Crystals of space group P2/m that contain sulfur: formation energy and lattice parameter b

Below are the formation energy and lattice parameter b for 8 crystals of space group P2/m that contain sulfur. All values were calculated with PET-MAD-S 1.6 using UPET.

| crystal | formation energy (eV/atom) | b (Å) |
|---|---|---|
| AlCdS2Cl | -0.9586 | 3.46 |
| KSc2AgS4 | -1.7109 | 3.75 |
| Na2LiAs3S6 | -0.4773 | 3.77 |
| MgInS2I | -0.8814 | 3.80 |
| Na2LiSb3S6 | -0.7081 | 3.95 |
| Na2LiBi3S6 | -0.8178 | 4.04 |
| Pb2SeS | -0.6910 | 4.30 |
| Sn4Te2SeS | -0.3323 | 4.36 |

In most cases, a crystal with a larger lattice parameter b also has a higher formation energy. Against this tendency, Na2LiBi3S6 has a larger lattice parameter b than Na2LiAs3S6 (4.04 Å against 3.77 Å) and still a lower formation energy (-0.8178 eV/atom against -0.4773 eV/atom).